## Formation energy, minimum direct gap and minimum optical phonon frequency of crystals of space group R3 that contain tin

For this exercise we computed the formation energy, minimum direct gap and minimum optical phonon frequency of 6 crystals of space group R3 that contain tin with r2SCAN, using the unnamed code, and collected the results in the following table.

```json
[
  {"crystal": "Si11Sn", "formation energy (eV/atom)": 0.0581, "minimum direct gap (eV)": 1.13, "min. optical phonon at Γ (cm⁻¹)": 90.11},
  {"crystal": "Mg2GeSnSe6", "formation energy (eV/atom)": -0.6763, "minimum direct gap (eV)": 0.51, "min. optical phonon at Γ (cm⁻¹)": 69.46},
  {"crystal": "Mg2GeSnS6", "formation energy (eV/atom)": -0.8493, "minimum direct gap (eV)": 1.69, "min. optical phonon at Γ (cm⁻¹)": 93.23},
  {"crystal": "ZnIn2SnO6", "formation energy (eV/atom)": -1.7723, "minimum direct gap (eV)": 1.95, "min. optical phonon at Γ (cm⁻¹)": 113.33},
  {"crystal": "MgZnSn2O6", "formation energy (eV/atom)": -2.0160, "minimum direct gap (eV)": 2.84, "min. optical phonon at Γ (cm⁻¹)": 129.11},
  {"crystal": "Mg2SiSnO6", "formation energy (eV/atom)": -2.5983, "minimum direct gap (eV)": 4.49, "min. optical phonon at Γ (cm⁻¹)": 203.31}
]
```

On the whole, the minimum optical phonon frequency falls as the formation energy rises: where the formation energy is higher, the minimum optical phonon frequency is usually lower. Not every pair follows the trend. Compare Si11Sn and Mg2GeSnSe6: the formation energy is 0.0581 eV/atom for Si11Sn and -0.6763 eV/atom for Mg2GeSnSe6, while the minimum optical phonon frequency is 90.11 cm⁻¹ and 69.46 cm⁻¹, so here the minimum optical phonon frequency is higher for the crystal whose formation energy is higher. A mean formation energy of -2.1289 eV/atom is found for the 3 crystals that contain oxygen, against -0.4892 eV/atom for all the others. Of all the crystals here, Si11Sn has the highest formation energy (0.0581 eV/atom), while Mg2SiSnO6 has the lowest (-2.5983 eV/atom).